Crystals that contain tellurium: formation energy and minimum optical phonon frequency

For 11 crystals that contain tellurium I calculated the formation energy and minimum optical phonon frequency with LDA, using CP2K, and collected the results in the table below.

```
crystal      structure  formation energy (eV/atom)  min. optical phonon at Γ (cm⁻¹)
Al2TeSe2           R3m                       -0.65                           -66.18
Al2Ge2Te5        P-3m1                       -0.24                           -46.18
Ga3InTe2Se2       P3m1                       -0.39                            19.05
Cd4TeSe3          P3m1                       -0.47                            24.43
MoTe2         P6_3/mmc                       -0.21                            26.03
Cd3TeSe2          P3m1                       -0.46                            27.03
InTe               R3m                       -0.32                            33.93
Ni4Te3Se          P4mm                       -0.11                            36.47
GeSnTe2             Pm                       -0.14                            44.26
InSbTe2S           R3m                       -0.28                            53.40
NiSbTe4           P2/m                       -0.05                            69.24
```

On the whole, minimum optical phonon frequency and formation energy rise together here. Where the minimum optical phonon frequency is higher, the formation energy is usually higher as well. Compare Cd3TeSe2 with Al2Ge2Te5. Although Cd3TeSe2 has the higher minimum optical phonon frequency, 27.03 cm⁻¹ against -46.18 cm⁻¹, its formation energy of -0.46 eV/atom is lower than that of Al2Ge2Te5, -0.24 eV/atom. We see the same kind of exception with InTe and MoTe2. Although the minimum optical phonon frequency of InTe is higher (33.93 cm⁻¹ against 26.03 cm⁻¹), its formation energy is lower: -0.32 eV/atom for InTe versus -0.21 eV/atom for MoTe2. In the phonon table, a negative frequency is how an imaginary frequency is reported. An imaginary mode tells you that the structure is not stable in this form.